### Calculated Young's modulus, elastic constant C33 and mean nearest-neighbour distance for crystals that contain silver

Below are 13 crystals that contain silver. For each, the Young's modulus, elastic constant C33 and mean nearest-neighbour distance are given. The values come from r2SCAN calculations in GPAW 26.7.0.

| crystal | structure | Young's modulus (GPa) | C33 (GPa) | mean nearest-neighbour distance (Å) |
|---|---|---|---|---|
| GaAgHg2Se4 | I-42m | 41 | 63 | 2.5203 |
| In2AgAsSe2 | I-4m2 | 47 | 68 | 2.6313 |
| AlCd2AgS4 | I-42m | 51 | 76 | 2.3709 |
| Al2AgAsSe2 | I-4m2 | 61 | 91 | 2.4692 |
| CdAg2SiS4 | I-42m | 46 | 80 | 2.2977 |
| NbAg3Te3Se | R3m | 29 | 35 | 2.6165 |
| GaAgTe2 | P-4m2 | 46 | 66 | 2.6853 |
| InCd2AgSe4 | I-42m | 39 | 62 | 2.6221 |
| Zn2AlAgS4 | I-42m | 76 | 98 | 2.3144 |
| InAgS2 | I-42d | 39 | 69 | 2.4998 |
| GaInAg2S4 | I-42m | 49 | 87 | 2.3899 |
| GaAgTe2 | I-42d | 48 | 60 | 2.6736 |
| LaAl3Ag2 | P6/mmm | 137 | 179 | 2.8072 |

Of all entries, LaAl3Ag2 has the highest Young's modulus: 137 GPa. At the other end is NbAg3Te3Se, with 29 GPa. The elastic constant C33 and the Young's modulus tend to rise together. A higher elastic constant C33 usually comes with a higher Young's modulus.

An exception: InAgS2 has a higher elastic constant C33 than GaAgTe2 (I-42d) (69 GPa against 60 GPa). Its Young's modulus is lower all the same (39 GPa against 48 GPa). Crystals that contain aluminium: 4 entries, mean Young's modulus 81 GPa. All others: mean Young's modulus 43 GPa.